Computed formation energy and volume per atom for a set of crystals that contain barium

This table gives calculated formation energy and volume per atom for 13 crystals that contain barium. The method is PBEsol, and the program is VASP. The column of mean atomic masses is derived from the formulas rather than computed.

| crystal | structure | mean atomic mass (u) | formation energy (eV/atom) | volume per atom (Å³) |
|---|---|---|---|---|
| BaTeSe | Cc | 115 | -1.246 | 36.1 |
| Ba4LiAuPt2As4 | Imm2 | 120 | -0.967 | 25.7 |
| BaHg2As2 | I4/mmm | 138 | -0.433 | 25.6 |
| Ba4SO3 | Pm-3m | 79 | -2.325 | 24.0 |
| Ba4Ti3SnS12 | I4mm | 60 | -1.515 | 22.5 |
| BaCu2S3 | Cmcm | 60 | -0.822 | 19.9 |
| BaLaNi2S6 | Fm-3m | 59 | -1.016 | 18.5 |
| Ba2Na3LaO6 | P4/mmm | 48 | -1.854 | 17.8 |
| BaBiO3 | C2/m | 79 | -1.913 | 16.5 |
| Ba2SrZr3O9 | Cmmm | 52 | -3.384 | 14.5 |
| BaSrNiWO6 | F-43m | 56 | -2.402 | 12.5 |
| BaCaCoWO6 | F-43m | 52 | -2.352 | 12.3 |
| BaTiB2O6 | R-3 | 30 | -2.895 | 12.0 |

BaHg2As2 has the highest formation energy in the table, -0.433 eV/atom, and Ba2SrZr3O9 has the lowest, at -3.384 eV/atom. In general, the volume per atom is larger where the formation energy is higher, though not in every case. BaCu2S3 and BaTeSe go against the tendency. With -0.822 eV/atom against -1.246 eV/atom, the formation energy of BaCu2S3 is higher, while its volume per atom, 19.9 Å³, is smaller than that of BaTeSe, 36.1 Å³. The trend also fails for BaLaNi2S6 relative to Ba4SO3. Although its formation energy is higher (-1.016 eV/atom versus -2.325 eV/atom), BaLaNi2S6 has a volume per atom of 18.5 Å³, which is smaller than the 24.0 Å³ of Ba4SO3.